How point defects in crystals that contain tin compare in maximum gap near the Fermi level and outward shift of the neighbours

The maximum gap near the Fermi level and outward shift of the neighbours of 14 point defects in crystals that contain tin fill the table below. None of these numbers is measured. The unnamed code computes them all with r2SCAN+D3(BJ).

| crystal | crystal structure | defect | max. gap near the Fermi level (eV) | mean outward shift of neighbours (Å) |
|---|---|---|---|---|
| In2SnTe | I-42d | In vacancy, cell of 31 atoms | 0.22 | −0.352 |
| Sn2SeS3 | P-3m1 | Se-on-Sn antisite (next to 4 S and 2 Se), cell of 36 atoms | 1.47 | −0.028 |
| HfSn2SeS5 | P3m1 | S-on-Se antisite, cell of 36 atoms | 1.25 | −0.021 |
| Ba2ZrSnO6 | P4/mmm | O vacancy (next to 2 Zr), cell of 29 atoms | 3.07 | −0.012 |
| Sc2Au2GeSn | P-4m2 | Sc vacancy (site 1 of 2), cell of 23 atoms | 0.36 | −0.010 |
| MgSnO2 | Pm | O vacancy (site 4 of 6), cell of 23 atoms | 0.98 | 0.014 |
| ZrHfSn4Se4S8 | Cm | S vacancy (site 8 of 8), cell of 35 atoms | 0.74 | 0.021 |
| SnSeS | P-3m1 | Se-on-S antisite, cell of 24 atoms | 1.20 | 0.022 |
| Ti2Sn3Se4S6 | P3m1 | Se-on-S antisite (site 4 of 6), cell of 45 atoms | 0.32 | 0.040 |
| TiSnS4 | P-3m1 | Ti vacancy, cell of 23 atoms | 1.26 | 0.074 |
| Hf2SnSe3S3 | P3m1 | S vacancy (site 2 of 3), cell of 62 atoms | 0.60 | 0.079 |
| SnPbO3 | Cmcm | Pb-on-Sn antisite, cell of 30 atoms | 2.06 | 0.090 |
| Sn2O3 | C2/m | Sn vacancy (3-fold site), cell of 29 atoms | 1.33 | 0.127 |
| Si3SnC4 | P-43m | Si-on-C antisite, cell of 64 atoms | 1.27 | 0.250 |

The Si-on-C antisite in Si3SnC4 has the largest outward shift of the neighbours in the table, 0.250 Å, while the In vacancy in In2SnTe has the smallest, −0.352 Å. This set of crystals reveals no clear connection between the outward shift of the neighbours and the maximum gap near the Fermi level.